## Calculated formation energy and effective hole mass of crystals that contain magnesium

Calculated values of formation energy and effective hole mass are tabulated for 8 crystals that contain magnesium. The method is TM and the program VASP.

```
crystal     structure  formation energy (eV/atom)  hole mass (mₑ)
La2MgSiO6         R-3                       -3.35             1.7
MgZrInIr        F-43m                       -0.51             0.6
La2MgHfO6         R-3                       -3.49             1.1
MgTiGaIr        F-43m                       -0.58             0.7
Mg2GaAgTe4      I-42m                       -0.49             0.4
MgZrAlIr        F-43m                       -0.62             0.6
MgZrTlIr        F-43m                       -0.28             0.5
La2MgTiO6         R-3                       -3.42             1.1
```

- Of all the entries, La2MgSiO6 has the largest effective hole mass, at 1.7 mₑ. The smallest is that of Mg2GaAgTe4, at 0.4 mₑ.
- There is a general tendency for the formation energy to decrease as the effective hole mass increases.
- The tendency does not hold for La2MgSiO6 and La2MgHfO6. Although La2MgSiO6 has the larger effective hole mass of the two (1.7 mₑ, 1.1 mₑ), its formation energy of -3.35 eV/atom is higher than the -3.49 eV/atom of La2MgHfO6.
- The 3 crystals that contain lanthanum have a mean effective hole mass of 1.3 mₑ. The others average 0.6 mₑ.